Change in volume per atom and distance to the site's neighbours of silicon-doped crystals that contain arsenic

This table gathers calculated values of the change in volume per atom and distance to the site's neighbours for 19 silicon-doped crystals that contain arsenic. All of them come from PBE calculations run in VASP 6.6.1.

```json
[
  {"crystal": "Al6Sb4AsP", "crystal structure": "C222", "defect": "Si-doped, cell of 24 atoms", "change in volume (%)": -2.208, "mean distance to neighbours (Å)": 2.452},
  {"crystal": "In3SbAs2", "crystal structure": "I-4m2", "defect": "Si-doped, cell of 30 atoms", "change in volume (%)": -1.802, "mean distance to neighbours (Å)": 2.617},
  {"crystal": "GaIn2As2P", "crystal structure": "P3m1", "defect": "Si-doped, cell of 24 atoms", "change in volume (%)": -1.760, "mean distance to neighbours (Å)": 2.400},
  {"crystal": "Al3Sb2As", "crystal structure": "P3m1", "defect": "Si-doped, cell of 36 atoms", "change in volume (%)": -1.699, "mean distance to neighbours (Å)": 2.448},
  {"crystal": "Ag3AsS4", "crystal structure": "P-43m", "defect": "Si-doped, cell of 32 atoms", "change in volume (%)": -1.275, "mean distance to neighbours (Å)": 2.156},
  {"crystal": "GaIn2SbAs2", "crystal structure": "P3m1", "defect": "Si-doped, cell of 24 atoms", "change in volume (%)": -0.973, "mean distance to neighbours (Å)": 2.575},
  {"crystal": "CdPt5As", "crystal structure": "P4/mmm", "defect": "Si-doped, cell of 28 atoms", "change in volume (%)": -0.770, "mean distance to neighbours (Å)": 2.479},
  {"crystal": "SnAs", "crystal structure": "rock salt", "defect": "Si-doped, cell of 32 atoms", "change in volume (%)": -0.612, "mean distance to neighbours (Å)": 2.844},
  {"crystal": "GaInAs2", "crystal structure": "P3m1", "defect": "Si-doped, cell of 36 atoms", "change in volume (%)": -0.407, "mean distance to neighbours (Å)": 2.497},
  {"crystal": "Ga2In2As3P", "crystal structure": "R3m", "defect": "Si-doped, cell of 32 atoms", "change in volume (%)": -0.362, "mean distance to neighbours (Å)": 2.535},
  {"crystal": "TiAs", "crystal structure": "P6_3/mmc", "defect": "Si-doped, cell of 32 atoms", "change in volume (%)": -0.326, "mean distance to neighbours (Å)": 2.504},
  {"crystal": "YCuAs2", "crystal structure": "P4/nmm", "defect": "Si-doped, cell of 32 atoms", "change in volume (%)": -0.261, "mean distance to neighbours (Å)": 2.403},
  {"crystal": "CaAl2InAs", "crystal structure": "P3m1", "defect": "Si-doped, cell of 30 atoms", "change in volume (%)": -0.161, "mean distance to neighbours (Å)": 2.631},
  {"crystal": "Ga6AsN5", "crystal structure": "P31m", "defect": "Si-doped, cell of 36 atoms", "change in volume (%)": -0.103, "mean distance to neighbours (Å)": 1.816},
  {"crystal": "Al2In3SbAs4", "crystal structure": "R3m", "defect": "Si-doped, cell of 30 atoms", "change in volume (%)": 0.250, "mean distance to neighbours (Å)": 2.538},
  {"crystal": "Ga7As2P5", "crystal structure": "R3m", "defect": "Si-doped, cell of 42 atoms", "change in volume (%)": 0.363, "mean distance to neighbours (Å)": 2.400},
  {"crystal": "Ga4As3P", "crystal structure": "Amm2", "defect": "Si-doped, cell of 32 atoms", "change in volume (%)": 0.506, "mean distance to neighbours (Å)": 2.412},
  {"crystal": "Al5GaAs2N4", "crystal structure": "P3m1", "defect": "Si-doped, cell of 48 atoms", "change in volume (%)": 3.469, "mean distance to neighbours (Å)": 2.284},
  {"crystal": "KMg3ZnAsO3", "crystal structure": "Amm2", "defect": "Si-doped, cell of 36 atoms", "change in volume (%)": 3.776, "mean distance to neighbours (Å)": 2.816}
]
```

Of the crystals in the table, Si-doped SnAs has the largest distance to the site's neighbours, at 2.844 Å, and Si-doped Ga6AsN5 the smallest distance to the site's neighbours, at 1.816 Å. No clear connection between the distance to the site's neighbours and the change in volume per atom can be seen in these results. The comparison of Si-doped Al6Sb4AsP with Si-doped Ga4As3P shows that nearly equal distance to the site's neighbours (2.452 Å against 2.412 Å) can come with a clearly different change in volume per atom (-2.208 % against 0.506 %).